This data set lists the maximum atomic spin moment and maximum gap near the Fermi level of 12 point defects in crystals that contain oxygen, all calculated with r2SCAN in VASP. All crystal structures in this set come from an earlier relaxation with LDA.

```
crystal,crystal structure,defect,max. spin moment of an atom (μB),max. gap near the Fermi level (eV)
La2Si3O9,P6_3/m,"Ga-doped, cell of 28 atoms",0.121,5.001
Li2NbBiO6,R3,"Zr-doped, cell of 40 atoms",0.129,2.172
Ag2SiTeO6,R3,"Bi-doped, cell of 40 atoms",0.138,1.115
Ba2TiSnO6,Fm-3m,"Ba vacancy, cell of 29 atoms",0.141,3.344
LiLa4CuO8,Cmmm,"F interstitial, cell of 29 atoms",0.164,1.123
ZrPbBi2O6,R3,"Pb-on-Bi antisite (site 2 of 2), cell of 30 atoms",0.189,1.753
TiO2,I4/mmm,25% In,0.190,2.633
AgTcO4,I4_1/a,"Ag vacancy, cell of 23 atoms",0.208,1.661
ScAlO3,R-3,"Al vacancy, cell of 39 atoms",0.405,4.474
AlGa2InO6,R3,"In vacancy, cell of 39 atoms",0.474,3.369
CsAlO2,Fd-3m,"N-doped, cell of 32 atoms",0.546,4.279
SrTiO3,cubic perovskite,"O interstitial, cell of 41 atoms",1.044,1.553
```

Comparing the maximum atomic spin moment with the maximum gap near the Fermi level across the table, no clear pattern appears. The maximum atomic spin moment ranges from 0.121 μB for Ga-doped La2Si3O9 to 1.044 μB for the O interstitial in SrTiO3.